Table of crystals that contain scandium with electron–phonon coupling constant and elastic constant C12

The numbers below are calculated, not measured: electron–phonon coupling constant and elastic constant C12 for 13 crystals that contain scandium, obtained with PBEsol in the unnamed plane-wave code.

| crystal | electron–phonon coupling λ | C12 (GPa) |
|---|---|---|
| Sc2TeSe (R-3m) | 0.42 | 51.2 |
| Sc3Al3Ga2Ni (P-62m) | 0.18 | 51.3 |
| ScH2 (fluorite) | 0.25 | 66.5 |
| Sc2N (I4_1/amd) | 0.60 | 66.2 |
| ScAl (CsCl type) | 0.17 | 73.0 |
| Sc2ZnGa (P4/mmm) | 0.21 | 11.1 |
| Sc3Sb2S (P-3m1) | 0.31 | 43.3 |
| ScAs (rock salt) | 0.12 | 32.2 |
| La3ScN (Pm-3m) | 0.69 | 38.6 |
| MgSc (CsCl type) | 0.33 | 44.2 |
| Sc6Al2O (Fm-3m) | 0.36 | 58.6 |
| Sc3AlO (Pm-3m) | 0.33 | 64.8 |
| ScRu (CsCl type) | 0.43 | 103.7 |

For these crystals, knowing the electron–phonon coupling constant doesn't tell you much about the elastic constant C12. The highest elastic constant C12 in the table belongs to ScRu (103.7 GPa). The lowest belongs to Sc2ZnGa (11.1 GPa).